**Calculated density and volume per atom of crystals of space group R-3m**

The table lists the density and volume per atom of 16 crystals of space group R-3m. All values were calculated with CHGNet 0.3.0 in the chgnet package.

| crystal | density (g/cm³) | volume per atom (Å³) |
|---|---|---|
| RbSmTe2 | 5.1 | 39.8 |
| SrPbTe2 | 6.2 | 36.8 |
| Sn3PbS4 | 5.6 | 25.5 |
| CsBiF4 | 5.7 | 20.2 |
| AgPt | 15.2 | 16.5 |
| CuScO2 | 4.5 | 13.0 |
| Th2Co17 | 10.0 | 12.9 |
| GeC | 5.5 | 12.8 |
| ZrTaC2 | 10.2 | 12.1 |
| Cu | 8.9 | 11.8 |
| Ta4MoC5 | 13.2 | 11.1 |
| Li3Fe3TeO8 | 4.5 | 10.9 |
| TiTaC2 | 9.7 | 10.8 |
| NaTiO2 | 4.0 | 10.8 |
| TiSnO4 | 6.1 | 10.4 |
| HfTiO4 | 7.9 | 10.2 |

Sorted by density, the table starts with NaTiO2 at 4.0 g/cm³. It ends with AgPt at 15.2 g/cm³. A crystal's volume per atom gives no clear hint of its density in this set. The density follows from two quantities. These are the mean atomic mass and the volume per atom. The first is divided by the second. A factor of 1.6605 converts u/Å³ to g/cm³.